The table lists formation energy, Young's modulus and transverse speed of sound for 8 crystals that contain iridium, all calculated at the PET-OMat-S level with UPET.

| crystal | structure | formation energy (eV/atom) | Young's modulus (GPa) | transverse speed of sound (km/s) |
|---|---|---|---|---|
| SrIrAs | P6_3/mmc | -0.679 | 71.2 | 1.791 |
| NiIrGe2 | Pmn2_1 | -0.325 | 165.8 | 2.405 |
| Al2PtIr | P4/mmm | -0.939 | 199.4 | 2.413 |
| CuIr | R-3m | 0.087 | 245.7 | 2.428 |
| NiIr2RuSi8 | Cmmm | -0.415 | 121.0 | 2.489 |
| Co5Ir5Ru2 | P3m1 | 0.075 | 326.0 | 2.878 |
| MnFeNi5Ir | Pmm2 | -0.096 | 241.8 | 2.998 |
| MnAl5Co2PtIr | Pm | -0.667 | 215.9 | 3.044 |

Sorting by formation energy puts the crystals roughly, but not strictly, in order of rising Young's modulus. Not every pair fits. NiIrGe2 has -0.325 eV/atom for the formation energy and MnAl5Co2PtIr has -0.667 eV/atom, but the Young's modulus of NiIrGe2 (165.8 GPa) is lower than that of MnAl5Co2PtIr (215.9 GPa).